Crystals that contain oxygen: band gap and volume per atom

The table lists 9 crystals that contain oxygen together with their band gap and volume per atom, as calculated with PBE+D3(BJ)-ATM in the unnamed code.

| crystal | band gap (eV) | volume per atom (Å³) |
|---|---|---|
| SiGeO4 (P2_1/c) | 2.07 | 8.1 |
| MoO2 (rutile) | 0.00 | 11.5 |
| BPO4 (I-4) | 7.37 | 10.6 |
| Ba2HfTiO6 (Pmm2) | 2.46 | 13.9 |
| NbO2 (I4_1/amd) | 0.00 | 11.8 |
| WO2 (P4_2/mnm) | 0.00 | 11.1 |
| NaNbO3 (cubic perovskite) | 1.68 | 12.4 |
| La2O3 (P-3m1) | 3.85 | 16.3 |
| TiWO4 (Cmmm) | 0.00 | 10.9 |

None of the other crystals reaches the volume per atom of La2O3, which is 16.3 Å³, and none goes below that of SiGeO4, which is 8.1 Å³. We see no clear relation between the volume per atom and the band gap in this table.